This brief covers 18 films that contain germanium. The minimum direct gap and ionisation energy in the table come from my HSE06@PBE calculations in GPAW 26.7.0. Before these calculations, all structures were relaxed with PBE.

```
crystal            crystal structure                    film  minimum direct gap (eV)  ionisation energy (eV)
GeSnTeS(010)                      Cm                   4.2 Å                     1.92                     5.3
Si4Ge(100)                      C2/m        16.9 Å, H-capped                     1.55                     5.0
HfGeO4(100)                     Cmmm                   9.9 Å                     2.21                     9.0
SiGe5(11-20)                    P3m1         4.0 Å, H-capped                     2.74                     5.4
GeSiC2(110)                    I-42d         6.4 Å, H-capped                     3.51                     5.5
CaGaGeH(11-20)                  P3m1                  10.4 Å                     1.11                     4.3
GeSn2Te2Se(010)               P2_1/m                   4.3 Å                     1.35                     5.0
GeC(10-10)                  wurtzite         8.4 Å, H-capped                     3.60                     5.0
Ge2SnTe2Se(11-20)               P3m1                   6.3 Å                     1.21                     5.1
GeTe(11-20)                      R3m                   4.2 Å                     1.15                     4.8
CaMgGe(110)             half-Heusler                  14.4 Å                     1.20                     3.9
ZrGeSO3(001)                       –  11 Å, S at the surface                     2.78                     6.7
Mg2Ge(111)              antifluorite                  14.8 Å                     1.25                     3.5
Ag2GeS3(010)                  Cmc2_1                   7.0 Å                     2.37                     6.6
Si2Ge3Sn(100)                  I-4m2         6.1 Å, H-capped                     1.67                     4.9
ZrGeO4(010)                     Cmmm                  13.5 Å                     3.01                     8.7
Si5Ge(100)                     I-4m2         7.8 Å, H-capped                     1.90                     5.1
GeSnO4(001)                   P2_1/c                   7.7 Å                     2.80                     8.6
```

Crystals with a larger minimum direct gap mostly have a higher ionisation energy as well, though not in every case. I note an exception in GeC(10-10) and HfGeO4(100). The minimum direct gap is 3.60 eV for GeC(10-10) and 2.21 eV for HfGeO4(100), and the ionisation energy is 5.0 eV and 9.0 eV, so the ionisation energy of GeC(10-10) is lower.

The 4 crystals that contain oxygen have a mean ionisation energy of 8.2 eV. The others average 5.0 eV. For ionisation energy, the range runs from 3.5 eV for Mg2Ge(111) up to 9.0 eV for HfGeO4(100).